Using UPET at the PET-MAD-S 1.6+D3(BJ) level, we obtain the maximum zone-centre phonon frequency without LO shift, minimum optical phonon frequency and formation energy of 7 crystals of space group C2/m, listed in the table. The column for the mean atomic mass follows from each formula and needs no calculation.

\begin{tabular}{lrrrr}
\hline
crystal & max. phonon at Γ, no LO shift (cm⁻¹) & mean atomic mass (u) & min. optical phonon at Γ (cm⁻¹) & formation energy (eV/atom) \\
\hline
YSc4N5 & 627 & 33.88 & 178.9 & -2.2256 \\
Sb4Te5Se & 182 & 120.40 & 38.4 & -0.1826 \\
SnSeS & 317 & 76.58 & 66.2 & -0.5113 \\
HfSeS & 308 & 96.51 & 56.1 & -1.7235 \\
ZrSeS & 308 & 67.42 & 60.4 & -1.7332 \\
As2Se3 & 254 & 77.35 & 45.2 & -0.1315 \\
ScAuCl4 & 322 & 63.95 & -113.0 & -1.6205 \\
\hline
\end{tabular}

As2Se3 has the highest formation energy in the table (-0.1315 eV/atom), and YSc4N5 has the lowest formation energy (-2.2256 eV/atom). The maximum zone-centre phonon frequency without LO shift and the formation energy tend to run in opposite directions: where the maximum zone-centre phonon frequency without LO shift is higher, the formation energy is usually lower. ScAuCl4 departs from this tendency. Its maximum zone-centre phonon frequency without LO shift is higher than that of ZrSeS (322 cm⁻¹ against 308 cm⁻¹), but its formation energy is higher (-1.6205 eV/atom against -1.7332 eV/atom). A negative value in the frequency column marks an imaginary mode. Where such a mode appears, the structure does not remain stable in this form.